# Table of density and volume per atom for crystals that contain tin

The 9 crystals that contain tin in the table come with their density and volume per atom. These are PBE results from the unnamed code. The column for mean atomic mass comes from the formula alone.

```
crystal  structure  density (g/cm³)  volume per atom (Å³)  mean atomic mass (u)
Sn4Se        Fd-3m             5.77                  31.9                110.76
Sn3Te        Im-3m             6.56                  30.6                120.93
ZnSn4N       F-43m             5.89                  26.1                 92.37
Sn3As        Fm-3m             7.26                  24.6                107.76
SnAs2       I4/mmm             6.58                  22.6                 89.52
Sn2TeO3       R-3m             6.47                  17.7                 68.84
Si2SnB3       P3m1             3.90                  14.7                 34.55
Sr2SnB6      Fm-3m             4.68                  14.1                 39.87
Ga2SnO4     spinel             5.97                  12.8                 46.02
```

The largest volume per atom in the table belongs to Sn4Se, at 31.9 Å³. The smallest belongs to Ga2SnO4, at 12.8 Å³. On the whole, the mean atomic mass is higher in crystals whose volume per atom is larger. Compare Si2SnB3 (volume per atom 14.7 Å³, mean atomic mass 34.55 u) with Ga2SnO4 (volume per atom 12.8 Å³, mean atomic mass 46.02 u). Here the crystal with the larger volume per atom has the lower mean atomic mass.